# Crystals of space group F-43m: density and formation energy

Below are 15 crystals of space group F-43m with their density and formation energy. The values come from calculations with PET-OMat-S, run in UPET.

| crystal | density (g/cm³) | formation energy (eV/atom) |
|---|---|---|
| ScTi4Ta | 6.18 | 0.257 |
| Nb4FeS8 | 4.46 | -0.899 |
| ZnBe4Ag | 5.56 | -0.006 |
| Al4GaHgSe8 | 5.09 | -0.659 |
| MgCr4CuSe8 | 5.19 | -0.602 |
| ZnCr4CuSe8 | 5.56 | -0.541 |
| FeCoCuPb | 10.82 | 0.427 |
| GaCu2Ag | 8.88 | 0.025 |
| Li2AgSb | 5.48 | -0.456 |
| RbKInCuCl6 | 3.23 | -1.477 |
| TiNiCuW | 10.66 | 0.155 |
| LiLu4ScS8 | 5.02 | -1.948 |
| LaGdNi4 | 9.18 | -0.352 |
| Cu2AgBi | 10.15 | 0.312 |
| Li2AuSn | 7.84 | -0.548 |

- Crystals with a higher density mostly have a higher formation energy.
- The tendency does not hold for LaGdNi4 and ScTi4Ta. The density of LaGdNi4 is higher (9.18 g/cm³, against 6.18 g/cm³ for ScTi4Ta). Its formation energy is lower (-0.352 eV/atom, against 0.257 eV/atom).
- Compare Al4GaHgSe8 (density 5.09 g/cm³) with LiLu4ScS8 (density 5.02 g/cm³). The density is nearly the same. The formation energy is not: -0.659 eV/atom against -1.948 eV/atom.